Calculated lattice parameter a, Young's modulus, elastic constant C12 and elastic constant C11 of crystals of space group P3m1 that contain selenium

We compute the lattice parameter a, Young's modulus, elastic constant C12 and elastic constant C11 of 10 crystals of space group P3m1 that contain selenium with SevenNet-0+D3(BJ), using SevenNet 0.13.0, and collect the results in the table below.

| crystal | a (Å) | Young's modulus (GPa) | C12 (GPa) | C11 (GPa) |
|---|---|---|---|---|
| Bi4Sb2Te5Se | 4.33 | 34.2 | 30 | 64.08 |
| Mg2Cd2TeSe3 | 4.33 | 33.9 | 40 | 64.04 |
| Ga4Te2SeS | 3.89 | 29.5 | 26 | 55.16 |
| Ga4TeSe3 | 3.84 | 37.0 | 25 | 66.12 |
| Ga3InSe4 | 3.84 | 39.2 | 29 | 73.98 |
| Ga6In2Se5S3 | 3.78 | 37.9 | 30 | 77.93 |
| HfPtSnSe6 | 3.76 | 36.0 | 36 | 88.07 |
| Ga8Se5S3 | 3.70 | 35.3 | 29 | 73.44 |
| Al4Se3S | 3.66 | 32.4 | 24 | 69.10 |
| W4Te3Se5 | 3.37 | 48.0 | 79 | 127.91 |

A larger lattice parameter a mostly goes with a lower elastic constant C11 in this set. Ga6In2Se5S3 and Al4Se3S illustrate a departure: the lattice parameter a is 3.78 Å for Ga6In2Se5S3 and 3.66 Å for Al4Se3S, but the elastic constant C11 of Ga6In2Se5S3 (77.93 GPa) is higher than that of Al4Se3S (69.10 GPa).